Computed distance to the site's neighbours and change in volume per atom for zinc-doped crystals that contain nitrogen

The table below lists the distance to the site's neighbours and change in volume per atom of 9 zinc-doped crystals that contain nitrogen, calculated with PET-OMat-S in UPET 0.3.1.

| crystal | crystal structure | defect | mean distance to neighbours (Å) | change in volume (%) |
|---|---|---|---|---|
| BN | wurtzite | Zn-doped, cell of 48 atoms | 1.86 | 3.66 |
| Si3N4 | P6_3/m | Zn-doped, cell of 28 atoms | 1.93 | 3.01 |
| ScAlInN3 | Cc | Zn-doped, cell of 36 atoms | 2.05 | 1.20 |
| YAlGaN3 | Cm | Zn-doped, cell of 36 atoms | 2.06 | 1.04 |
| CuCSN | P6_3mc | Zn-doped, cell of 32 atoms | 1.93 | 0.94 |
| AlBSbN | R3m | Zn-doped, cell of 28 atoms | 2.23 | 0.42 |
| GaN | Cmc2_1 | Zn-doped, −1.2% biaxial strain in the (11-20) plane, cell of 32 atoms | 2.02 | 0.37 |
| Sc3InN | Pm-3m | Zn-doped, cell of 35 atoms | 3.12 | -0.57 |
| Al2InAsN2 | I-4m2 | Zn-doped, cell of 30 atoms | 2.12 | -2.42 |

Compare the distance to the site's neighbours and change in volume per atom columns: a larger distance to the site's neighbours tends to go with a smaller change in volume per atom. One pair that goes against it is Zn-doped ScAlInN3 (distance to the site's neighbours 2.05 Å, change in volume per atom 1.20 %) and Zn-doped CuCSN (distance to the site's neighbours 1.93 Å, change in volume per atom 0.94 %). Zn-doped ScAlInN3 has the larger distance to the site's neighbours, yet its change in volume per atom is larger. The 3 crystals that contain indium have a mean distance to the site's neighbours of 2.43 Å, the others one of 2.00 Å.